Listed below are 9 point defects in crystals that contain lanthanum together with their defect formation energy and maximum shift of a host atom, as calculated in UPET 0.3.1 at the PET-MAD-S 1.6 level.

| crystal | crystal structure | defect | defect formation energy (eV) | max. shift of a host atom (Å) |
|---|---|---|---|---|
| La2Al2I | P6_3/mmc | I interstitial, cell of 41 atoms | 0.4 | 2.45 |
| LaIrSi3 | I4mm | La interstitial, cell of 26 atoms | 5.5 | 2.24 |
| LaRh3B2 | P6/mmm | La-on-Rh antisite, cell of 36 atoms | 3.7 | 0.84 |
| LaIr3 | R-3m | La vacancy (20-fold site), cell of 35 atoms | 2.8 | 0.47 |
| LaSe | rock salt | La interstitial, cell of 33 atoms | 5.4 | 0.28 |
| LaOs4As12 | Im-3 | Os vacancy, cell of 33 atoms | 3.0 | 0.13 |
| LaIn3 | Cu3Au type | La-on-In antisite, cell of 32 atoms | −0.6 | 0.10 |
| LaScPd6 | P4/mmm | Sc-on-La antisite, cell of 32 atoms | −0.1 | 0.09 |
| LaS | rock salt | La vacancy, cell of 31 atoms | −2.4 | 0.02 |

The maximum shift of a host atom and the defect formation energy tend to rise together: a larger maximum shift of a host atom mostly goes with a higher defect formation energy. Compare the I interstitial in La2Al2I with the La interstitial in LaSe. The maximum shift of a host atom is 2.45 Å for the I interstitial in La2Al2I and 0.28 Å for the La interstitial in LaSe, so the I interstitial in La2Al2I has the larger maximum shift of a host atom, but its defect formation energy is lower: 0.4 eV against 5.4 eV. Of the crystals listed, the I interstitial in La2Al2I has the largest maximum shift of a host atom (2.45 Å) and the La vacancy in LaS the smallest (0.02 Å).

For the defects, which are neutral, the energies are quoted relative to exchanging atoms with the pure elements.